This table collects the minimum direct gaps of 7 crystals that contain tantalum. The values come from PBE calculations carried out in CP2K 2026.2. All structures had been relaxed with PBEsol before these calculations. Mean atomic masses are taken from the formulas, not from the calculations.

```
crystal             mean atomic mass (u)  minimum direct gap (eV)
Na2TaNO6 (R32)                        34                      1.7
LuY5Ta2O14 (C2/m)                     55                      3.5
RbLiTa2O6 (R32)                       55                      2.4
Ba2ScTaO6 (P4/mmm)                    60                      1.3
TaSbO4 (I-4m2)                        61                      2.1
TaInN2 (P3m1)                         81                      0.4
TaGaPb2N4 (P4mm)                      90                      0.8
```

Crystals with a larger minimum direct gap tend to have a lower mean atomic mass. Compare LuY5Ta2O14 and Na2TaNO6. The minimum direct gap is larger for LuY5Ta2O14 (3.5 eV) than for Na2TaNO6 (1.7 eV), while the mean atomic mass is higher for LuY5Ta2O14 (55 u) than for Na2TaNO6 (34 u).

Averaged over the 3 crystals that contain nitrogen, the minimum direct gap is 1.0 eV. The remaining crystals average 2.3 eV. No crystal in the table exceeds the minimum direct gap of LuY5Ta2O14, which is 3.5 eV. None falls below that of TaInN2, which is 0.4 eV.